This page gathers density, volume per atom and formation energy for 10 crystals that contain lead. None of these numbers are measured. They come from MACE-MPA-0 calculations run in MACE 0.3.16. The mean atomic mass in the table is not a calculated result. It follows directly from the formula.

```
crystal      structure  density (g/cm³)  volume per atom (Å³)  mean atomic mass (u)  formation energy (eV/atom)
GePb5C4            R3m              9.1                21.005                 115.7                       1.230
MgSnPb            Fmmm              7.2                26.883                 116.7                      -0.013
Ca2MgGe2Pb         I-4              4.5                28.394                  76.2                      -0.287
SnPb4Te5          C2/m              7.5                34.882                 158.6                      -0.407
NaPb2IO6         Fm-3m              7.7                14.193                  66.0                      -1.082
BaCu2PbO4         Amm2              6.9                16.184                  67.0                      -1.315
Nb3SnPb2O9       P-3m1              7.6                13.948                  63.7                      -2.040
TaAlPb2O6        Fm-3m              9.5                12.543                  71.8                      -2.363
BaSrHfPbO6        Pmm2              7.7                15.304                  70.7                      -2.661
LiLaHf3PbO9       P3m1              8.0                14.255                  68.8                      -3.161
```

On the whole, a higher formation energy goes with a larger volume per atom in this table. Expect some exceptions. Compare GePb5C4 with SnPb4Te5: GePb5C4 has a higher formation energy (1.230 eV/atom versus -0.407 eV/atom), and still its volume per atom of 21.005 Å³ is smaller than the 34.882 Å³ of SnPb4Te5. Crystals that contain oxygen (6 of them) have a mean formation energy of -2.104 eV/atom, whereas the other crystals average 0.131 eV/atom. The highest formation energy in the table belongs to GePb5C4 (1.230 eV/atom). The lowest formation energy belongs to LiLaHf3PbO9 (-3.161 eV/atom).